Calculated band gap and mean nearest-neighbour distance for crystals of 5 elements

The table lists band gap and mean nearest-neighbour distance for 9 crystals of 5 elements. All values were calculated with PBE in Quantum ESPRESSO.

| crystal | band gap (eV) | mean nearest-neighbour distance (Å) |
|---|---|---|
| Li2Cu4BiAsO8 (P4mm) | 0.0 | 1.9687 |
| ScZrTiTaO8 (I-4) | 2.8 | 1.9810 |
| SrCaZrTiO6 (P4_2/m) | 2.8 | 2.1005 |
| Ta2NbAlCN3 (Pmm2) | 0.0 | 2.1282 |
| SrCaSnPbO6 (Cm) | 1.0 | 2.1664 |
| CsKNaScF6 (Pmmm) | 4.8 | 2.2586 |
| La4Zn8As3PC4 (I4mm) | 0.0 | 2.3063 |
| HfTiCo3Si3Ge (Pm) | 0.0 | 2.3910 |
| Cs2ScInBrCl5 (I4mm) | 2.7 | 2.8627 |

In this set, the band gap does not follow the mean nearest-neighbour distance in any clear way.